# Results for crystals with the rock-salt structure, lattice parameter a and density

Below you'll find lattice parameter a and density of 19 crystals with the rock-salt structure, as calculated with SevenNet-0 in SevenNet. Keep in mind that the mean atomic mass is simply worked out from the formula.

| crystal | mean atomic mass (u) | a (Å) | density (g/cm³) |
|---|---|---|---|
| YSb | 105.33 | 6.2186 | 5.819 |
| CdTe | 120.00 | 6.1427 | 6.878 |
| CsF | 75.95 | 6.1198 | 4.402 |
| SrS | 59.84 | 6.0646 | 3.564 |
| SnSe | 98.84 | 6.0587 | 5.904 |
| YbSe | 126.01 | 5.9170 | 8.081 |
| GeSe | 75.80 | 5.7012 | 5.434 |
| YbS | 102.56 | 5.6675 | 7.484 |
| SnP | 74.84 | 5.5910 | 5.689 |
| CdS | 72.23 | 5.5063 | 5.748 |
| ScAs | 59.94 | 5.4936 | 4.803 |
| MgS | 28.18 | 5.2236 | 2.627 |
| TiS | 39.96 | 4.9707 | 4.323 |
| YO | 52.45 | 4.8611 | 6.066 |
| YbO | 94.52 | 4.7454 | 11.751 |
| MnO | 35.47 | 4.5056 | 5.151 |
| WC | 97.93 | 4.3938 | 15.336 |
| MnN | 34.47 | 4.1239 | 6.530 |
| NiH | 29.85 | 3.7083 | 7.776 |

In general, a larger lattice parameter a comes with a higher mean atomic mass in this table. Compare SrS with WC: SrS has the larger lattice parameter a, 6.0646 Å against 4.3938 Å, while its mean atomic mass of 59.84 u is lower than the 97.93 u of WC. Mean lattice parameter a: 4.7040 Å for the 3 crystals that contain oxygen, 5.4313 Å for all the others.